For 13 point defects in crystals that contain oxygen, the table gives the change in volume per atom and distance to the site's neighbours as calculated in UPET 0.3.1 at the PET-OMat-S level.

```
crystal    crystal structure                                          defect  change in volume (%)  mean distance to neighbours (Å)
Ba2ZrTiO6              Fm-3m                      La-doped, cell of 40 atoms                -0.753                             2.82
ZrO2                  P2_1/c                                        12.5% Nb                -0.722                             2.13
Ba2TaBiO6                R-3                      Si-doped, cell of 40 atoms                -0.343                             2.27
MgZn3O4                P-43m                                        8.33% Cu                -0.275                             2.01
Ta2O5                   Cmmm                                          25% Mo                -0.200                             1.99
TiSnO4                 I-4m2                      Sb-doped, cell of 30 atoms                -0.077                             2.01
Na3ClO                 Pm-3m                      Br-doped, cell of 40 atoms                 0.622                             3.24
AlInO3                   R3c                      Ga-doped, cell of 40 atoms                 1.196                             2.03
HfO2                P4_2/nmc  12.5% N, +1% biaxial strain in the (001) plane                 2.820                             2.15
Mg2ZnO3                P-3m1                      Ag-doped, cell of 24 atoms                 2.971                             2.28
BaLa2PdO5             P4/mbm                       P-doped, cell of 36 atoms                 3.364                             2.19
AlAuO2              P6_3/mmc                      Cd-doped, cell of 32 atoms                 4.105                             2.18
SrRuO3                  Imma                                        16.7% Cl                11.833                             2.39
```

Sorting the rows by distance to the site's neighbours leaves the change in volume per atom without any recognisable pattern. The change in volume per atom ranges from -0.753 % for La-doped Ba2ZrTiO6 to 11.833 % for SrRuO3 with 16.7% Cl.